Crystals of 5 elements and their bulk modulus and density

The table holds 11 crystals of 5 elements. It lists their bulk modulus and density. MACE was used to compute these with MACE-MPA-0.

```
crystal                 bulk modulus (GPa)  density (g/cm³)
Mg3HgTe2SeS (P3m1)                   38.88             4.36
Zn4Hg4TeSe3S4 (P3m1)                 49.55             6.20
SiGeSnPbO8 (Pmmm)                   179.59             6.76
Mg3Si2GeP3N3 (P31m)                  98.47             2.95
Zr3CoRuWSi3 (Pm)                    186.83             8.14
Zr3Ti3V2C4N4 (P2/m)                 258.99             6.02
Na3Al2AgB2S8 (C2)                    51.90             2.70
Ba4HfNb2SnO12 (P4/mmm)              139.57             6.94
HfTa4NbC2N4 (P3m1)                  312.05            13.27
MgZnCdHgSe4 (Pm)                     43.70             5.35
AlIn3SbAs2P (Pm)                     55.54             4.91
```

HfTa4NbC2N4 has the highest density in the table, at 13.27 g/cm³. Na3Al2AgB2S8 has the lowest, at 2.70 g/cm³. Crystals with a higher density mostly have a higher bulk modulus as well. This is a tendency, not a strict rule. Compare Zn4Hg4TeSe3S4 with Mg3Si2GeP3N3. The density is higher for Zn4Hg4TeSe3S4, at 6.20 g/cm³ against 2.95 g/cm³. The bulk modulus of Zn4Hg4TeSe3S4, 49.55 GPa, is nevertheless lower than that of Mg3Si2GeP3N3, 98.47 GPa. Split the table by whether the crystals contain magnesium. The 3 that do have a mean density of 4.22 g/cm³. The rest have 6.87 g/cm³.